Crystals of two elements: mean nearest-neighbour distance, isotopically pure lattice thermal conductivity at 300 K and minimum optical phonon frequency

The unnamed code was used with r2SCAN for all entries. The table holds mean nearest-neighbour distance, isotopically pure lattice thermal conductivity at 300 K and minimum optical phonon frequency. It covers 7 crystals of two elements.

```
crystal,structure,mean nearest-neighbour distance (Å),"lattice thermal conductivity at 300 K, single isotopes (W/(m K))",min. optical phonon at Γ (cm⁻¹)
SiGe,P-6m2,2.399,50.99,57.10
AuP2,P2_1/c,2.265,2.96,41.55
CaF2,Pnnm,2.247,7.81,41.18
TiO2,Pbcn,1.869,7.71,147.45
Al2O3,C2/m,1.786,38.10,197.35
Al2O3,Cmc2_1,1.723,32.93,163.46
CO2,P4_12_12,1.368,50.18,164.94
```

The mean nearest-neighbour distance and the minimum optical phonon frequency tend to move in opposite directions. A larger mean nearest-neighbour distance usually comes with a lower minimum optical phonon frequency. SiGe and CaF2 break this trend. SiGe has the larger mean nearest-neighbour distance of the two, 2.399 Å against 2.247 Å. Yet its minimum optical phonon frequency is higher: 57.10 cm⁻¹ against 41.18 cm⁻¹. Among these crystals, SiGe has the largest mean nearest-neighbour distance. CO2 has the smallest one.